# Table of volume per atom and effective electron mass for crystals of four elements

This page lists the volume per atom and effective electron mass of 14 crystals of four elements. I calculated all values with PBE in VASP 6.6.1.

```
crystal             volume per atom (Å³)  electron mass (mₑ)
Cs5KZnSe4 (Cc)                     40.99               0.303
CsBa2AsCl2 (P-6m2)                 39.66               0.326
K2Cd2I3Cl3 (P-4m2)                 38.68               0.297
TaPb2BiS6 (C2/m)                   25.50               0.293
Al6SbAs2P3 (Pm)                    23.12               0.306
Al3Ga2As3P2 (Cm)                   22.46               0.263
Sc2BeP2S (P-6m2)                   21.41               0.625
AlInCu2S4 (P-3m1)                  21.16               0.346
Pb4BiSb3O14 (R-3m)                 14.87               1.483
AlInAg2O4 (P-1)                    13.25               0.349
AlGaBi2O6 (R3)                     12.02               0.519
BaZrAl2O6 (I-42m)                  11.09               2.099
MgZnH3F (Cm)                       10.19               0.481
LuYAl2O6 (P4/mmm)                  10.09               0.468
```

Crystals with a larger effective electron mass mostly have a smaller volume per atom, though not in every case. One exception is CsBa2AsCl2: its effective electron mass is larger than that of Al3Ga2As3P2 (0.326 mₑ against 0.263 mₑ), yet its volume per atom is larger (39.66 Å³ against 22.46 Å³). Cs5KZnSe4 and Al6SbAs2P3 are close in effective electron mass, at 0.303 mₑ and 0.306 mₑ, yet their volumes per atom are 40.99 Å³ and 23.12 Å³.

PBE usually gives volumes slightly larger than measured, and so densities slightly too low. Whether these crystals can all be made is outside what the calculations show, and a few of them exist only on paper.